# Volume per atom and formation energy of selected crystals that contain lutetium

For 20 crystals that contain lutetium, the volume per atom and formation energy given below were computed with VASP 6.6.1 at the PBE level. The mean atomic mass is not a computed quantity but follows directly from the chemical formula.

| crystal | structure | mean atomic mass (u) | volume per atom (Å³) | formation energy (eV/atom) |
|---|---|---|---|---|
| LuNi4C4 | P4_2/n | 50.87 | 10.1 | 0.117 |
| Lu5Cr6In11 | Amm2 | 111.36 | 22.5 | 0.032 |
| Lu2Mn3Co4C3 | P6/mmm | 65.54 | 11.3 | -0.110 |
| Lu3Mn6Sb2 | Im-3m | 99.82 | 18.4 | -0.124 |
| LuTiCo11 | Imm2 | 67.01 | 12.3 | -0.148 |
| Lu5Cr2B2C5 | Cmmm | 75.75 | 13.6 | -0.227 |
| Lu2FeC4 | Ibam | 64.83 | 12.2 | -0.327 |
| Lu2NiB2 | P4/mbm | 86.05 | 14.1 | -0.347 |
| Lu2CoSn4 | Cmcm | 126.24 | 23.0 | -0.426 |
| LuCrB3C | Pbam | 45.23 | 9.0 | -0.497 |
| Lu2Sc2AsP3 | I4/mmm | 75.96 | 20.5 | -1.500 |
| LuMnAg2O4 | C2/m | 63.71 | 14.1 | -1.719 |
| LuGaAg2O4 | P-1 | 65.55 | 14.1 | -1.764 |
| LuSc6AlN8 | Pmm2 | 36.48 | 11.4 | -1.765 |
| LuS | NiAs type | 103.52 | 19.9 | -1.771 |
| LuSc2N3 | Immm | 51.15 | 12.2 | -1.847 |
| LuFeCoO4 | R3m | 50.53 | 12.2 | -1.919 |
| LuCrFeO4 | R3m | 49.54 | 12.3 | -2.199 |
| LuTiSeO6 | P312 | 44.20 | 11.9 | -2.212 |
| Lu4AlGa3O12 | R3 | 56.40 | 11.7 | -2.802 |

Of all entries, Lu2CoSn4 shows the largest volume per atom, 23.0 Å³, whereas the volume per atom of LuCrB3C, 9.0 Å³, is the smallest. In general, the mean atomic mass is higher where the volume per atom is larger, although the relation is not strict. One departure from the trend concerns LuCrFeO4 and Lu2Mn3Co4C3: the volume per atom of LuCrFeO4 is larger (12.3 Å³ versus 11.3 Å³), yet its mean atomic mass (49.54 u) is lower than that of Lu2Mn3Co4C3 (65.54 u).